### The elastic constant C44 and minimum optical phonon frequency of crystals of space group P4/mmm

For 9 crystals of space group P4/mmm we have calculated the elastic constant C44 and minimum optical phonon frequency with SevenNet-l3i5, using SevenNet, and the results are collected in the following table. Unlike the other columns, the mean atomic mass is not calculated but simply read off from the formula.

| crystal | C44 (GPa) | min. optical phonon at Γ (cm⁻¹) | mean atomic mass (u) |
|---|---|---|---|
| CaHfSO2 | 34.71 | -200.30 | 56.53 |
| Ba2NbBiO6 | 37.62 | -196.67 | 67.25 |
| KRu2BiO6 | 44.56 | -133.90 | 54.62 |
| RbLaZr2S6 | 20.36 | -93.84 | 59.92 |
| Hg4Te2SeS | 14.41 | -68.73 | 146.07 |
| Ba3TaRu2O9 | 67.80 | 62.66 | 62.60 |
| MoSiGe | 85.72 | 114.98 | 65.55 |
| NiRuSi2 | 60.71 | 121.99 | 53.98 |
| ScVZn2 | 75.01 | 159.86 | 56.66 |

The minimum optical phonon frequency is highest for ScVZn2, where it reaches 159.86 cm⁻¹, and lowest for CaHfSO2, where it comes to -200.30 cm⁻¹. We can see a general tendency here: where the minimum optical phonon frequency is higher, the elastic constant C44 is mostly higher as well. Hg4Te2SeS is one case that doesn't fit. Its minimum optical phonon frequency of -68.73 cm⁻¹ is higher than the -196.67 cm⁻¹ of Ba2NbBiO6. Its elastic constant C44 of 14.41 GPa is lower than the 37.62 GPa of Ba2NbBiO6. The phonon table uses negative numbers to mark imaginary frequencies. Wherever such a value appears, the structure is not stable in this form.